The formation energy and density of states near the Fermi level of crystals of space group I-4m2

The formation energy and density of states near the Fermi level of 10 crystals of space group I-4m2 were calculated with PBEsol by means of SIESTA. The values are reported in the table below.

| crystal | formation energy (eV/atom) | DOS within 0.2 eV of the Fermi level (states/eV per atom) |
|---|---|---|
| ScGaIn2N4 | -0.6267 | 0.01 |
| In2BSb3 | 0.2805 | 0.11 |
| In3AsN2 | -0.0132 | 0.17 |
| SrCuAuGe2 | -0.4643 | 0.31 |
| PdPtSi | -0.6575 | 0.45 |
| TaSi | 0.0830 | 0.50 |
| In2GeTe4 | -0.1134 | 0.61 |
| Li2CoCuO4 | -1.3120 | 0.69 |
| MnFePd2 | -0.0166 | 0.71 |
| NbAl2Ni | -0.2662 | 0.85 |

Among the crystals listed, In2BSb3 has the highest formation energy, at 0.2805 eV/atom, whereas the lowest formation energy, -1.3120 eV/atom, belongs to Li2CoCuO4. The formation energy and the density of states near the Fermi level do not appear to be related in any clear way for the crystals listed here.